Density of states near the Fermi level, formation energy and volume per atom calculated for crystals that contain niobium

We calculated the density of states near the Fermi level, formation energy and volume per atom of 11 crystals that contain niobium with PBEsol, using Quantum ESPRESSO 7.5, and collect the results in the table below. The calculations leave open whether all of the crystals considered can be made, as some of them exist only on paper.

```
crystal    structure  DOS within 0.2 eV of the Fermi level (states/eV per atom)  formation energy (eV/atom)  volume per atom (Å³)
Hf2NbWC4        C2/m                                                       0.31                     -0.6932                11.313
NbB2        I4_1/amd                                                       0.33                     -0.7773                 9.075
TiTaNb2         Pmmm                                                       1.62                      0.0318                17.196
HfNb2C      P6_3/mmc                                                       1.00                     -0.3382                15.751
KSrNbSbO6      F-43m                                                       0.16                     -2.2662                13.633
TaNb3VN5         R3m                                                       0.53                     -1.1645                10.098
TiTaNbRu3       P4mm                                                       0.79                     -0.4204                15.036
NbSi2Ge2C       Imm2                                                       0.38                      0.2454                17.507
NbMo2      CdI2 type                                                       0.86                      0.3049                16.390
HfNb2WN2        P4mm                                                       0.74                     -0.7228                13.018
NbWSi4        P4/mmm                                                       0.24                     -0.5124                13.859
```

A higher formation energy is, for most of the crystals, accompanied by a larger volume per atom. For Hf2NbWC4 and KSrNbSbO6 the trend is reversed: Hf2NbWC4 has the higher formation energy of the two (-0.6932 eV/atom against -2.2662 eV/atom), while its volume per atom is smaller (11.313 Å³ against 13.633 Å³). With a formation energy of 0.3049 eV/atom, NbMo2 stands at the upper end of the range, while KSrNbSbO6, at -2.2662 eV/atom, marks the lower end.